### Table of density, mean nearest-neighbour distance and minimum direct gap for crystals of three elements

For 13 crystals of three elements, I calculated the density, mean nearest-neighbour distance and minimum direct gap with PBE as implemented in CP2K. The results are collected in the following table. The mean atomic mass in the table is not a result of the calculations but follows directly from the chemical formula.

```
crystal   structure  density (g/cm³)  mean atomic mass (u)  mean nearest-neighbour distance (Å)  minimum direct gap (eV)
AlBN2         P-4m2              3.3                  16.5                                 1.70                     3.08
Sc3GaN4          Cm              4.1                  32.6                                 2.06                     1.35
HfSi5Ge6         C2              4.5                  62.9                                 2.45                     0.59
KTlI2         P-3m1              4.5                 124.3                                 3.59                     2.96
LiGaO2     I4_1/amd              4.9                  27.2                                 2.00                     3.27
SiSnC          P3m1              4.9                  52.9                                 2.13                     0.17
Sc2GaN3       P-3m1              5.1                  33.6                                 2.21                     2.00
SiGeO4     P2_12_12              5.2                  27.5                                 1.82                     2.65
Ge2TeS         R-3m              5.4                  76.2                                 2.82                     0.25
Pb2SbBr        P3m1              6.4                 154.0                                 3.14                     0.67
La2ZnO4        Cmce              6.6                  58.2                                 2.19                     2.13
ZnPtSe2        C2/m              8.0                 104.6                                 2.44                     0.91
Lu2InN3       P-3m1             10.4                  84.5                                 2.37                     1.71
```

As a rule, though with some exceptions, I find a larger mean nearest-neighbour distance for crystals whose mean atomic mass is higher. The tendency does not hold for ZnPtSe2 and Ge2TeS. The mean atomic mass of ZnPtSe2 is higher (104.6 u, against 76.2 u for Ge2TeS). Its mean nearest-neighbour distance is smaller (2.44 Å, against 2.82 Å).